## Computed change in volume per atom and distance to the site's neighbours for point defects in crystals that contain arsenic

I calculated the change in volume per atom and distance to the site's neighbours of 8 point defects in crystals that contain arsenic with revTPSS in VASP, and the table below lists the results.

```
crystal,crystal structure,defect,change in volume (%),mean distance to neighbours (Å)
Al3Ga2As3P2,Cm,16.7% Si,-0.959,2.37
Ga5Sb2As2P,Imm2,20% Pb,5.944,2.98
Al5AsP4,R3m,20% Ge,0.446,2.37
TaAs,I4_1md,"Sn-doped, cell of 36 atoms",1.044,2.71
GaInSbAs,P3m1,"Pb-doped, cell of 32 atoms",1.194,2.85
Al2Ga3Sb4As,Imm2,25% Se,-3.439,2.53
GaAs,zinc blende,25% Si,-1.083,2.40
Al3Ga3AsP5,P1,"Pb-doped, cell of 36 atoms",2.470,2.70
```

Crystals with a larger change in volume per atom mostly have a larger distance to the site's neighbours as well, though not in every case. One exception is Al5AsP4 with 20% Ge: its change in volume per atom is larger than that of Al2Ga3Sb4As with 25% Se (0.446 % against −3.439 %), yet its distance to the site's neighbours is smaller (2.37 Å against 2.53 Å).